**Computed refractive index and Poisson's ratio of crystals of space group R3m**

The following table gives calculated refractive index and Poisson's ratio for 18 crystals of space group R3m. The calculations used PBEsol as implemented in VASP.

```
crystal    long-wavelength refractive index  Poisson's ratio
NaPTeSe                                 4.4            0.258
Y2ScInN4                                3.2            0.250
GaAlP2                                  3.1            0.260
SrAsH                                   2.8            0.251
NbCu3Se3S                               2.8            0.242
NbAg3Te3S                               2.7            0.281
HfSiGe4N8                               2.7            0.281
AlCdPS                                  2.7            0.318
HfTiPb2O6                               2.6            0.361
YScN2                                   2.6            0.383
TaCu3SeS3                               2.6            0.245
BeCd3SeS3                               2.5            0.343
HfSnO3                                  2.4            0.312
GaAlN2                                  2.3            0.259
CuSeCN                                  2.2            0.358
Mg2SeS                                  2.1            0.358
ScZnAlO4                                2.1            0.410
NaCNO                                   1.5            0.406
```

- Of all entries, the highest Poisson's ratio belongs to ScZnAlO4 (0.410) and the lowest Poisson's ratio to NbCu3Se3S (0.242).
- Crystals with a higher Poisson's ratio generally have a lower refractive index.
- GaAlP2 has a higher Poisson's ratio than TaCu3SeS3 (0.260 against 0.245), yet its refractive index is higher, at 3.1 against 2.6.
- The 4 crystals that contain oxygen have a mean Poisson's ratio of 0.372. For the others, the mean is 0.292.
- A close match in Poisson's ratio between NaPTeSe (0.258) and GaAlP2 (0.260) does not extend to the refractive index, which is 4.4 and 3.1 respectively.